Table of substitution energy and distance to the site's neighbours for point defects in crystals that contain rhodium

Below are the substitution energy and distance to the site's neighbours of 14 point defects in crystals that contain rhodium. They were calculated, not measured. The method was PBEsol, and the program was the unnamed code.

| crystal | crystal structure | defect | substitution energy (eV) | mean distance to neighbours (Å) |
|---|---|---|---|---|
| CuRh2Se4 | spinel | As-doped, cell of 28 atoms | 0.28 | 2.39 |
| Al4Ni3Rh | P4/mmm | Cu-doped, cell of 32 atoms | 0.85 | 2.50 |
| CoRh | WC type | Ni-doped, cell of 36 atoms | -0.03 | 2.59 |
| LaRhSi3 | I4mm | Ga-doped, cell of 25 atoms | 0.21 | 2.62 |
| Zr2AlRh4Pb | R-3m | Ta-doped, cell of 32 atoms | 1.00 | 2.64 |
| Rh | fcc | Mo-doped, cell of 27 atoms | -1.26 | 2.65 |
| Rh2Sn | Pnma | Ga-doped, cell of 24 atoms | -0.15 | 2.67 |
| Rh3W | P6_3/mmc | Mo-doped, cell of 24 atoms | 0.11 | 2.70 |
| Rh2Ru5 | C2/m | Au-doped, cell of 35 atoms | 0.69 | 2.73 |
| Zr2Rh | I4/mcm | Ni-doped, cell of 24 atoms | 0.59 | 2.73 |
| InRh | CsCl type | Pb-doped, cell of 32 atoms | 1.43 | 2.77 |
| Ti2Rh | I4/mmm | V-doped, cell of 27 atoms | 0.53 | 2.84 |
| RhGe | P2_13 | Sn-doped, cell of 32 atoms | 0.32 | 2.85 |
| RhSn2 | I4/mcm | Ga-doped, cell of 24 atoms | 0.11 | 3.17 |

The distance to the site's neighbours ranges from 2.39 Å for As-doped CuRh2Se4 to 3.17 Å for Ga-doped RhSn2. The substitution energy and the distance to the site's neighbours show no clear relation in this table.